Point defects in crystals that contain carbon: computed outward shift of the neighbours, maximum gap near the Fermi level and defect formation energy

For 6 point defects in crystals that contain carbon, the outward shift of the neighbours, maximum gap near the Fermi level and defect formation energy were calculated with r2SCAN using the unnamed code. The values are given below.

```
crystal	crystal structure	defect	mean outward shift of neighbours (Å)	max. gap near the Fermi level (eV)	defect formation energy (eV)
SiC4	R-3m	C-on-Si antisite, cell of 70 atoms	-0.19	1.523	1.8
SiC	R3m	C vacancy (site 5 of 5), cell of 69 atoms	-0.03	1.541	4.7
Si4SnC5	I-4m2	C vacancy (site 1 of 3), cell of 49 atoms	0.00	1.072	4.9
Y2CS	R-3m	S vacancy, cell of 27 atoms	0.02	0.454	5.0
B4C	R-3m	C vacancy (2-fold site), cell of 59 atoms	0.28	0.430	0.4
HfSiC2	P6_3mc	Si-on-C antisite (next to 1 Hf and 3 Si), +0.8% biaxial strain in the (0001) plane, cell of 32 atoms	0.29	0.967	0.9
```

Where a crystal has a larger outward shift of the neighbours than another, its maximum gap near the Fermi level is in most cases smaller. A counterexample is given by the C vacancy in SiC and the C-on-Si antisite in SiC4. Although the C vacancy in SiC has the larger outward shift of the neighbours (−0.03 Å against −0.19 Å), a larger maximum gap near the Fermi level is obtained for it (1.541 eV against 1.523 eV). The energies given are for neutral defects, where atoms are exchanged with the pure elements.